For 10 crystals that contain molybdenum, the elastic constant C13 and formation energy were calculated with PBE+D3(BJ), using VASP, and the results are collected in the following table.

```json
[
  {"crystal": "MoAsBr", "structure": "R3m", "C13 (GPa)": 23.1, "formation energy (eV/atom)": -0.258},
  {"crystal": "Mo2TeSe2S", "structure": "R3m", "C13 (GPa)": 18.0, "formation energy (eV/atom)": -0.621},
  {"crystal": "WMoTe4", "structure": "P-6m2", "C13 (GPa)": 15.4, "formation energy (eV/atom)": -0.168},
  {"crystal": "WMoS2O2", "structure": "P-6m2", "C13 (GPa)": 13.8, "formation energy (eV/atom)": -1.295},
  {"crystal": "WMoSe4", "structure": "P-6m2", "C13 (GPa)": 13.4, "formation energy (eV/atom)": -0.616},
  {"crystal": "Mo3SnS8", "structure": "P-6m2", "C13 (GPa)": 11.6, "formation energy (eV/atom)": -0.728},
  {"crystal": "W2Mo2SeS7", "structure": "P3m1", "C13 (GPa)": 11.2, "formation energy (eV/atom)": -0.924},
  {"crystal": "WMoS4", "structure": "P-6m2", "C13 (GPa)": 10.9, "formation energy (eV/atom)": -0.977},
  {"crystal": "WMoO4", "structure": "P-6m2", "C13 (GPa)": 9.9, "formation energy (eV/atom)": -1.902},
  {"crystal": "ZrMoS4", "structure": "P-6m2", "C13 (GPa)": 9.6, "formation energy (eV/atom)": -1.149}
]
```

The elastic constant C13 ranges from 9.6 GPa for ZrMoS4 to 23.1 GPa for MoAsBr. If the crystals are compared pairwise, the one with the higher elastic constant C13 mostly also has the higher formation energy. An exception to this is found in WMoS2O2 and W2Mo2SeS7. The elastic constant C13 of WMoS2O2 is higher (13.8 GPa against 11.2 GPa), yet its formation energy is lower, at -1.295 eV/atom compared with -0.924 eV/atom. Along WMoO4 9.9 GPa, WMoS4 10.9 GPa, WMoSe4 13.4 GPa, WMoTe4 15.4 GPa, where one element moves down its group while the rest is kept fixed, the elastic constant C13 increases steadily.